Calculated lattice parameter a, formation energy and refractive index of crystals of space group I4_1md

Listed below are 8 crystals of space group I4_1md with their lattice parameter a, formation energy and refractive index, calculated in the unnamed code at the PBEsol level. The mean atomic mass is taken from the formula, not calculated.

```
crystal   a (Å)  formation energy (eV/atom)  long-wavelength refractive index  mean atomic mass (u)
HfSiO4     6.39                     -2.9824                              2.10                 45.10
MgZnF4     6.62                     -2.9146                              1.52                 27.61
TiSnO4     6.62                     -2.3820                              2.45                 38.43
Au2BrCl    6.94                     -0.1627                              2.39                127.32
Al2TeS2    7.03                     -0.8635                              2.44                 49.14
Ga2TeS2    7.07                     -0.5739                              2.61                 66.23
Ga2TeSe2   7.26                     -0.4738                              2.71                 85.00
In2TeS2    7.54                     -0.4577                              2.47                 84.27
```

The lattice parameter a and the refractive index tend to rise together: where the lattice parameter a is larger, the refractive index is mostly higher as well. The tendency does not hold for Au2BrCl compared with TiSnO4. Although the lattice parameter a of Au2BrCl is larger, at 6.94 Å against 6.62 Å, its refractive index of 2.39 is lower than the 2.45 of TiSnO4. For the 4 crystals that contain tellurium, the mean refractive index is 2.56. The remaining entries average 2.12.